Crystals that contain silicon: density and mean nearest-neighbour distance

Calculations with PBEsol in Quantum ESPRESSO gave the density and mean nearest-neighbour distance shown here. The set covers 12 crystals that contain silicon. The column of mean atomic mass needs no calculation. The formula fixes it.

| crystal | density (g/cm³) | mean atomic mass (u) | mean nearest-neighbour distance (Å) |
|---|---|---|---|
| IrSi (Pnma) | 13.1 | 110.15 | 2.41 |
| BaTiIr6Si4 (P6/mmm) | 12.4 | 120.90 | 2.53 |
| PtSi2 (fluorite) | 8.8 | 83.75 | 2.49 |
| In2Ag2Si (Cm) | 8.1 | 94.69 | 2.80 |
| ZrTiTa4Si12 (P2) | 7.6 | 66.66 | 2.56 |
| SnSiO4 (I4_1/a) | 6.0 | 35.13 | 1.73 |
| SiGe7 (Amm2) | 5.0 | 67.06 | 2.43 |
| ZrSi (NiAs type) | 4.9 | 59.65 | 2.73 |
| CuSi3 (P-6m2) | 4.6 | 36.95 | 2.59 |
| Ba3Si4 (P4_2/mnm) | 4.2 | 74.90 | 2.81 |
| Si6Ge5C (C2) | 4.0 | 45.31 | 2.20 |
| SrCa6Si (P4/mmm) | 2.1 | 44.52 | 3.45 |

In most cases, where the density is higher, the mean atomic mass is higher. SnSiO4 goes against this. Its density is higher than that of Ba3Si4 (6.0 g/cm³ against 4.2 g/cm³). Yet its mean atomic mass is lower (35.13 u against 74.90 u). Ba3Si4 has a higher mean atomic mass than SnSiO4. Its volume per atom is larger, 29.75 Å³ against 9.76 Å³. Since density is mass over volume per atom, Ba3Si4 ends up less dense. Likewise, CuSi3 does not follow the tendency when set against Si6Ge5C. Its density is 4.6 g/cm³, while Si6Ge5C has 4.0 g/cm³. So CuSi3 has the higher density. Its mean atomic mass of 36.95 u is still lower than the 45.31 u of Si6Ge5C. Why Si6Ge5C is less dense than CuSi3: its atoms take up more room. The volumes per atom are 18.92 Å³ and 13.24 Å³. This is enough to offset the heavier atoms of Si6Ge5C. Top of the range in density: IrSi, 13.1 g/cm³. Bottom: SrCa6Si, 2.1 g/cm³.